Crystals that contain titanium: densities

Here are calculated densities for 14 crystals that contain titanium. The calculations were done with WC in Quantum ESPRESSO 7.5. I took the mean atomic mass straight from the formula, not from the calculations.

```
crystal     structure  density (g/cm³)  mean atomic mass (u)
Ti2TaSi6         C222              5.8                  49.5
SrTiO3         I4/mcm              5.2                  36.7
TiNbC2         P4/mmm              6.5                  41.2
Ti2Ta2CN         P3m1             10.3                  80.6
TiVSi          P4/nmm              5.0                  42.3
Ti3AlN          Pm-3m              4.5                  36.9
Ti3Cu           Pm-3n              5.7                  51.8
TiSi             Cmmm              4.4                  38.0
TiN         rock salt              5.5                  30.9
TiSnPb2O6        P4mm              8.6                  67.7
Ti3Au      Cu3Au type              8.7                  85.1
TiRu        CsCl type              8.7                  74.5
HfTiSi         P4/nmm              8.4                  84.8
TiCrC             R3m              5.6                  37.3
```

As a rule, the higher the mean atomic mass, the higher the density, although the trend is not strict. TiSi does not fit the trend. Compared with TiN, its mean atomic mass is higher (38.0 u against 30.9 u), while its density is lower (4.4 g/cm³ against 5.5 g/cm³).

TiSi has the heavier atoms and still the lower density. Density is the mean atomic mass over the volume per atom, and each atom of TiSi takes up more room, 14.221 Å³ compared with 9.344 Å³ for TiN. The highest density in the table belongs to Ti2Ta2CN (10.3 g/cm³), the lowest to TiSi (4.4 g/cm³).